Using VASP at the LDA level, the minimum optical phonon frequency, band gap and maximum zone-centre phonon frequency without LO shift were obtained for 12 crystals of space group R-3m that contain oxygen. They are listed below.

| crystal | min. optical phonon at Γ (cm⁻¹) | band gap (eV) | max. phonon at Γ, no LO shift (cm⁻¹) |
|---|---|---|---|
| BaSrO2 | 82.86 | 2.294 | 414 |
| SrCdO2 | 105.95 | 1.791 | 443 |
| ScTlO2 | 34.66 | 0.796 | 519 |
| RbScO2 | 97.24 | 3.171 | 529 |
| KScO2 | 135.16 | 3.507 | 536 |
| NaScO2 | 178.90 | 3.947 | 543 |
| InAgO2 | 87.80 | 0.375 | 627 |
| NaAlO2 | 211.86 | 5.234 | 677 |
| InCuO2 | 128.61 | 0.538 | 683 |
| CuScO2 | 135.28 | 2.191 | 719 |
| GaCuO2 | 131.65 | 1.163 | 733 |
| AlGaAu2O4 | 57.79 | 0.291 | 739 |

The minimum optical phonon frequency and the band gap tend to rise together. The tendency does not hold for InCuO2 and BaSrO2. Although InCuO2 has the higher minimum optical phonon frequency of the two (128.61 cm⁻¹, 82.86 cm⁻¹), its band gap of 0.538 eV is smaller than the 2.294 eV of BaSrO2. The band gap decreases steadily down the group in NaScO2 3.947 eV, KScO2 3.507 eV, RbScO2 3.171 eV.